### Crystals that contain nitrogen compared by effective electron masses

The table below lists the effective electron masses of 15 crystals that contain nitrogen, calculated with LAK in VASP. Before these calculations, all structures had been relaxed with r2SCAN. Unlike the other columns, the mean atomic mass is not computed but simply read off from the formula.

| crystal | mean atomic mass (u) | electron mass (mₑ) |
|---|---|---|
| AlNO4 (P3_121) | 17.50 | 0.543 |
| Al5GaN6 (Amm2) | 24.06 | 0.333 |
| Sc2AlN3 (C2/m) | 26.49 | 0.369 |
| AgC2N3 (Cmcm) | 28.99 | 0.446 |
| GaAlN2 (P3m1) | 31.18 | 0.298 |
| Sc5GaN6 (Amm2) | 31.55 | 0.555 |
| Si3Ge2SnN8 (Cc) | 32.88 | 0.367 |
| SiGe5N8 (Pm) | 35.95 | 0.299 |
| Sc4InN5 (I4/m) | 36.47 | 0.525 |
| Ge5SnN8 (Pm) | 42.42 | 0.243 |
| ScInN2 (P4/nmm) | 46.95 | 0.370 |
| YAlIn2N4 (I-4) | 50.19 | 0.287 |
| GaInN2 (Pmn2_1) | 53.14 | 0.112 |
| AlIn3N4 (Pm) | 53.43 | 0.136 |
| Sn3N4 (I-43d) | 58.88 | 0.118 |

Crystals with a higher mean atomic mass mostly have a smaller effective electron mass. Sc4InN5 and Al5GaN6 go against this: Sc4InN5 has a mean atomic mass of 36.47 u and Al5GaN6 one of 24.06 u, but the effective electron mass is 0.525 mₑ for Sc4InN5 and 0.333 mₑ for Al5GaN6, so that of Sc4InN5 is larger.